# Films with (11-20) faces: surface energy and band gap

The following 7 films with (11-20) faces were calculated with r2SCAN, using VASP 6.6.1. For each crystal the table shows the surface energy and band gap.

| crystal | crystal structure | film | surface energy (J/m²) | band gap (eV) |
|---|---|---|---|---|
| Sn3Te2Se(11-20) | P-3m1 | 4.4 Å | 0.16 | 1.22 |
| Ga2InB2Sb5(11-20) | R3m | 8.2 Å | 0.37 | 0.43 |
| PtRu(11-20) | WC type | 4.1 Å | 2.47 | 0.00 |
| NbAlN2(11-20) | R-3m | 7.2 Å | 2.95 | 0.00 |
| Ti2CN(11-20) | R-3m | 6.0 Å | 3.40 | 0.00 |
| HfWC(11-20) | P3m1 | 4.6 Å | 3.06 | 0.00 |
| HfMoN2(11-20) | P-6m2 | 5.4 Å | 1.11 | 0.00 |

The surface energy and the band gap tend to move in opposite directions here: a higher surface energy usually comes with a smaller band gap. Of all the crystals listed, Ti2CN(11-20) has the highest surface energy, at 3.40 J/m². The lowest value belongs to Sn3Te2Se(11-20), at 0.16 J/m².